Calculated values of elastic constant C12, elastic constant C44, band gap and shear modulus for 6 crystals that contain barium follow. Method: N12. Program: VASP.

| crystal | C12 (GPa) | C44 (GPa) | band gap (eV) | shear modulus (GPa) |
|---|---|---|---|---|
| BaGeO3 (cubic perovskite) | 108.30 | 153.9 | 0.00 | 115.96 |
| BaSrTi2O6 (R3m) | 83.09 | 39.0 | 2.24 | 55.26 |
| BaTiO3 (R3m) | 70.26 | 37.4 | 2.44 | 49.28 |
| BaTiO3 (cubic perovskite) | 111.85 | 126.5 | 1.75 | 114.86 |
| BaO (rock salt) | 50.04 | 36.9 | 2.15 | 37.11 |
| BaSiO3 (cubic perovskite) | 162.19 | 224.8 | 2.06 | 135.71 |

Of all entries, BaTiO3 (R3m) shows the largest band gap (2.44 eV) and BaGeO3 the smallest band gap (0.00 eV). Where the elastic constant C44 is higher, the band gap is usually smaller.

BaSrTi2O6 runs against this: its elastic constant C44 is higher than that of BaO (39.0 GPa against 36.9 GPa), yet its band gap is larger (2.24 eV against 2.15 eV). Averaged over the 3 crystals that contain titanium, the band gap is 2.14 eV. Averaged over the others, it is 1.40 eV.